The table lists the density and maximum zone-centre phonon frequency without LO shift of 9 crystals of space group I4/mmm that contain iridium. All values were calculated with PET-OMat-S in UPET.

```
crystal     density (g/cm³)  max. phonon at Γ, no LO shift (cm⁻¹)
Ni2Ir3Si10              7.3                                403.85
NiIr2Si6                7.6                                378.25
CoIr2Si6                7.7                                361.90
Ir2RuSi6                7.7                                353.18
Ni2Cu2Ir               12.0                                268.60
Cu2Ir                  13.7                                236.83
Cu3Ir                  12.6                                233.06
PdIr2                  18.4                                189.06
Pt5Ir4                 21.3                                164.51
```

Crystals with a higher maximum zone-centre phonon frequency without LO shift tend to have a lower density. Cu2Ir and Cu3Ir go against this. Although Cu2Ir has the higher maximum zone-centre phonon frequency without LO shift of the two (236.83 cm⁻¹ and 233.06 cm⁻¹), its density of 13.7 g/cm³ is higher than the 12.6 g/cm³ of Cu3Ir. The maximum zone-centre phonon frequency without LO shift ranges from 164.51 cm⁻¹ for Pt5Ir4 to 403.85 cm⁻¹ for Ni2Ir3Si10.